The table lists elastic constant C12 and Debye temperature for 12 crystals that contain caesium, all calculated with r2SCAN in the unnamed code.

\begin{tabular}{lrrr}
\hline
crystal & structure & C12 (GPa) & elastic Debye temperature (K) \\
\hline
Cs2SnCl6 & Fm-3m & 8.5 & 143.2 \\
CsPbCl3 & cubic perovskite & 8.4 & 161.5 \\
CsClO3 & R3m & 13.0 & 199.6 \\
CsPbI3 & cubic perovskite & 4.9 & 115.9 \\
CsSnI3 & cubic perovskite & 5.3 & 129.6 \\
CsPbBr3 & cubic perovskite & 6.8 & 135.8 \\
CsCrS2 & R-3m & 28.8 & 330.4 \\
Cs2SeBr6 & Fm-3m & 8.3 & 126.8 \\
CsF & rock salt & 13.3 & 168.1 \\
Cs2GePbI6 & Fm-3m & 6.4 & 133.3 \\
Cs2InSbBr6 & Fm-3m & 4.7 & 136.0 \\
Cs2NaMoF6 & Fm-3m & 28.6 & 273.3 \\
\hline
\end{tabular}

There is a general tendency for a higher elastic constant C12 to come with a higher Debye temperature. Compared with Cs2InSbBr6, Cs2SeBr6 has a higher elastic constant C12, 8.3 GPa against 4.7 GPa, and nevertheless a lower Debye temperature, 126.8 K against 136.0 K.